For 11 crystals of three elements, the minimum direct gap and effective hole mass were calculated with PW91, using SIESTA. The results are collected in the following table. The atomic positions and cells had been relaxed with PBE before the present calculations were made.

```
crystal    structure  minimum direct gap (eV)  hole mass (mₑ)
LuGaO3        I4/mcm                    3.687            1.91
Zr3HfO8         Pmmm                    3.461            2.01
Sc4Ti3O12        R-3                    2.680            1.01
V2Tl4O7        P-3m1                    2.655            0.71
In3BiO6           R3                    2.291            2.53
SrIn2S4         Cccm                    2.261            0.89
HfTi3O8         Pmmm                    1.797            2.39
CdPbS2           R3m                    1.500            0.98
Ti3GeO8         Pmmm                    1.234            2.11
HfGe3O8         Pmmm                    0.832            1.72
CsKTe3        Cmc2_1                    0.482            0.95
```

Of all the crystals listed, LuGaO3 had the largest minimum direct gap and CsKTe3 the smallest. The values of the effective hole mass were scattered without a clear pattern when set against the minimum direct gap. For the 8 crystals that contain oxygen, the mean minimum direct gap was 2.330 eV. For the rest of the table it was 1.414 eV.